## Crystals of space group P4/mmm that contain platinum, calculated degree of spin polarisation near the Fermi level and maximum atomic spin moment

Below are the calculated degree of spin polarisation near the Fermi level and maximum atomic spin moment of 10 crystals of space group P4/mmm that contain platinum. All values were obtained with PBEsol in SIESTA 5.4.2. Structural relaxation preceded these calculations and was carried out with PBE.

```
crystal     degree of spin polarisation (%)  max. spin moment of an atom (μB)
FeCoNi5Pt                              69.4                              2.83
CoPt                                   66.4                              1.89
Fe4Co3Pt                               66.3                              2.86
Fe2Co2NiPt                             66.1                              2.76
NiPt                                   59.6                              0.77
Fe5Co3Pt2                              58.1                              3.11
Fe3Pd2Pt                               55.9                              3.05
Mn5Co3Pt2                              54.6                              3.88
FeNiPt2                                53.8                              3.18
Mn5Pt2Re                                5.6                              3.00
```

FeCoNi5Pt shows the highest degree of spin polarisation near the Fermi level, 69.4 %, while Mn5Pt2Re shows the lowest degree of spin polarisation near the Fermi level, 5.6 %. Where the maximum atomic spin moment is larger, the degree of spin polarisation near the Fermi level is usually lower. The tendency does not hold for FeCoNi5Pt and NiPt. Although FeCoNi5Pt has the larger maximum atomic spin moment, 2.83 μB compared with 0.77 μB, its degree of spin polarisation near the Fermi level of 69.4 % is higher than the 59.6 % of NiPt. One more deviation occurs between Fe5Co3Pt2 and Mn5Pt2Re. Despite the larger maximum atomic spin moment of Fe5Co3Pt2 (3.11 μB, compared with 3.00 μB for Mn5Pt2Re), its degree of spin polarisation near the Fermi level is higher: 58.1 % against 5.6 %. The maximum atomic spin moment of Fe3Pd2Pt (3.05 μB) is close to that of Mn5Pt2Re (3.00 μB), whereas the degree of spin polarisation near the Fermi level differs markedly, at 55.9 % and 5.6 %. The mean degree of spin polarisation near the Fermi level is 63.5 % among the 6 crystals that contain cobalt and 43.7 % among the others.